Table of ionisation energy, band gap and electron affinity for films that contain nitrogen

The table lists the ionisation energy, band gap and electron affinity of 13 films that contain nitrogen, as calculated with HSE06@PBE in GPAW 26.7.0. Prior to the calculations, each crystal structure had been relaxed with PBE.

```
crystal            crystal structure                    film  ionisation energy (eV)  band gap (eV)  electron affinity (eV)
BN(110)                            –   9 Å, B at the surface                     7.6            3.8                   3.808
LiPN2(110)                     I-42d                   4.8 Å                     6.6            4.3                   2.331
GaAlN2(11-20)                    R3m                   4.7 Å                     6.2            2.5                   3.729
AlGa2In3N6(10-10)               P31m                  10.1 Å                     6.1            1.7                   4.396
AlB2N3(010)                       Cm                   5.3 Å                     6.1            3.7                   2.362
AlBN2(11-20)                    P3m1                   5.7 Å                     5.9            3.5                   2.412
AlGa2AsPN(010)                     –  7 Å, As at the surface                     5.9            2.5                   3.422
Si15As2N18(0001)                   –  7 Å, As at the surface                     5.9            1.9                   3.958
GaBPN(11-20)                     R3m                   8.0 Å                     5.7            1.7                   3.991
Ga4In2AsP4N(100)                   –   8 Å, N at the surface                     5.7            1.6                   4.030
Al2GaInN4(100)                   I-4                   6.9 Å                     5.5            1.1                   4.381
YAl3N4(010)                       Cm                   8.2 Å                     5.1            3.0                   2.146
B2PN(11-20)                     P3m1                   8.7 Å                     5.1            1.7                   3.370
```

The band gap broadly runs against the electron affinity: where the electron affinity is larger, the band gap is mostly smaller. The tendency does not hold for every pair. For BN(110), the electron affinity is larger than for YAl3N4(010) (3.808 eV and 2.146 eV), but the band gap is larger (3.8 eV and 3.0 eV). The tendency is also not followed by GaAlN2(11-20) relative to B2PN(11-20). At 3.729 eV, the electron affinity of GaAlN2(11-20) is larger than that of B2PN(11-20) (3.370 eV), whereas the band gap of GaAlN2(11-20), at 2.5 eV, is larger than that of B2PN(11-20), at 1.7 eV. Among these crystals, the band gap of LiPN2(110) is the largest, at 4.3 eV. That of Al2GaInN4(100) is the smallest, at 1.1 eV. The 3 crystals that contain indium have a mean band gap of 1.5 eV, while the others have a mean of 2.9 eV.